The table lists the energy above the bulk, mean nearest-neighbour distance and minimum direct gap of 7 sheets that contain zirconium, calculated with PBE+D3(BJ) in GPAW.

| crystal | form | energy above the bulk (J/m²) | mean nearest-neighbour distance (Å) | minimum direct gap (eV) |
|---|---|---|---|---|
| ZrHfTeO3 | 2 layers | 0.394 | 2.18 | 1.26 |
| ZrTiS6 | single layer | 0.427 | 2.30 | 0.61 |
| ZrPtSe2S2 | 2 layers | 0.538 | 2.48 | 0.46 |
| ZrS2 | 4 layers | 0.434 | 2.56 | 1.60 |
| ZrHf4Se10 | 2 layers | 0.460 | 2.67 | 0.39 |
| ZrAsBr | 3 layers | 0.466 | 2.69 | 0.46 |
| ZrSn3Se8 | 2 layers | 0.393 | 2.70 | 0.33 |

In general, a larger mean nearest-neighbour distance went together with a smaller minimum direct gap, although not in every case. The tendency did not hold for ZrS2 compared with ZrTiS6: with a larger mean nearest-neighbour distance (2.56 Å against 2.30 Å), ZrS2 had a larger minimum direct gap, 1.60 eV against 0.61 eV. Of the crystals listed, ZrSn3Se8 had the largest mean nearest-neighbour distance (2.70 Å) and ZrHfTeO3 the smallest (2.18 Å).